I ran PET-MAD-S 1.6 calculations in UPET for 16 crystals that contain aluminium, and the table collects their maximum zone-centre phonon frequency without LO shift, mean nearest-neighbour distance and formation energy.

```
crystal      structure  max. phonon at Γ, no LO shift (cm⁻¹)  mean nearest-neighbour distance (Å)  formation energy (eV/atom)
AlTlBi2         P4/mmm                                178.42                                3.224                      0.1654
Y2AlGe2Sn         C2/m                                255.74                                2.842                     -0.6615
Al2In             Cmcm                                280.11                                2.829                      0.1328
Al5GeSn2          P3m1                                347.75                                2.727                      0.2058
Al3SbAs2          P2/m                                309.86                                2.671                     -0.1276
ZnAl            P4/mmm                                210.89                                2.645                      0.1081
NbAl6W2           C222                                374.15                                2.630                     -0.0967
Al7Sb6As           R3m                                353.62                                2.628                     -0.2942
Al5InSb4As2       P3m1                                359.07                                2.583                     -0.3275
Al2GaSb2As        Imm2                                341.98                                2.539                     -0.3237
Al5In2As7        I-4m2                                384.35                                2.490                     -0.5352
Al5Sb2P3           R3m                                438.26                                2.433                     -0.4575
Sc2AlIn3N6        Pmm2                                689.80                                2.201                     -0.8686
AlInSbN             Cm                                726.21                                2.175                     -0.2611
Al2Ga3Sb3N2       Imm2                                696.06                                2.164                     -0.1474
Al4In2PN5         P3m1                                814.19                                1.951                     -0.8406
```

Where the maximum zone-centre phonon frequency without LO shift is higher, the mean nearest-neighbour distance is usually smaller. One case against the trend: for NbAl6W2 the maximum zone-centre phonon frequency without LO shift is 374.15 cm⁻¹ and the mean nearest-neighbour distance is 2.630 Å, for Al2GaSb2As the maximum zone-centre phonon frequency without LO shift is 341.98 cm⁻¹ and the mean nearest-neighbour distance is 2.539 Å. The higher maximum zone-centre phonon frequency without LO shift here comes with the larger mean nearest-neighbour distance. Maximum zone-centre phonon frequency without LO shift ranges from 178.42 cm⁻¹ for AlTlBi2 up to 814.19 cm⁻¹ for Al4In2PN5.

Calculations of this kind don't show whether all of these crystals can be made. Some of them exist only on paper.